**Crystals with the rock-salt structure that contain hydrogen: calculated lattice parameter a and density**

I ran PBE calculations in VASP 6.6.1 for 6 crystals with the rock-salt structure that contain hydrogen, and the table below gives the lattice parameter a and density that came out of them. I included the mean atomic mass, though it comes from the formula alone and not from the calculations.

```
crystal  mean atomic mass (u)  a (Å)  density (g/cm³)
OsH                      95.6   4.05             19.2
HfH                      89.7   4.54             12.8
TmH                      85.0   4.85              9.9
SbH                      61.4   4.90              6.9
LaH                      70.0   5.27              6.4
BaH                      69.2   5.82              4.6
```

If you rank the crystals by density and then by lattice parameter a, the second ranking is the first one turned upside down. No crystal in the table has a lattice parameter a above that of BaH, which is 5.82 Å, or below that of OsH, which is 4.05 Å.